### Computed mean nearest-neighbour distance, degree of spin polarisation near the Fermi level and maximum atomic spin moment across crystals of three elements

Here are calculated values for 11 crystals of three elements, covering mean nearest-neighbour distance, degree of spin polarisation near the Fermi level and maximum atomic spin moment, obtained with WC using GPAW 26.7.0. The mean atomic mass is included for reference and follows from the formula, not from any calculation.

```
crystal     structure  mean nearest-neighbour distance (Å)  degree of spin polarisation (%)  mean atomic mass (u)  max. spin moment of an atom (μB)
FeNiAu2        P4/mmm                               2.6781                            45.16                 127.1                             2.845
MnPtSn   half-Heusler                               2.6532                            19.02                 122.9                             3.526
MnGaPd2       Heusler                               2.6479                            19.69                  84.4                             3.646
K2MoCl6         Fm-3m                               2.6107                           100.00                  43.0                             1.561
CrAlFe2       Heusler                               2.4340                            81.33                  47.7                             0.849
MnFe2Si       Heusler                               2.4021                            97.97                  48.7                             2.355
FeNiAs          P-62m                               2.3229                            54.93                  63.2                             1.571
FeNiP           P-62m                               2.2164                            70.79                  48.5                             1.306
Mn3GaC          Pm-3m                               2.0453                            36.68                  49.3                             1.294
GaCo3N          Pm-3m                               2.0108                            21.62                  52.1                             0.797
ZnCo3C          Pm-3m                               2.0037                            52.83                  50.8                             0.373
```

On the whole, a larger maximum atomic spin moment goes along with a larger mean nearest-neighbour distance in this set. One pair that goes against the trend is MnGaPd2 and FeNiAu2. The maximum atomic spin moment is 3.646 μB for MnGaPd2 and 2.845 μB for FeNiAu2, while the mean nearest-neighbour distance is 2.6479 Å and 2.6781 Å, so the mean nearest-neighbour distance of MnGaPd2 is smaller despite its larger maximum atomic spin moment. A further case that does not fit is MnFe2Si compared with K2MoCl6: even with the larger maximum atomic spin moment of the two, 2.355 μB against 1.561 μB, MnFe2Si shows a smaller mean nearest-neighbour distance of 2.4021 Å, while K2MoCl6 sits at 2.6107 Å. Splitting the table, the 4 crystals that contain manganese come to a mean maximum atomic spin moment of 2.705 μB, and the others to 1.329 μB.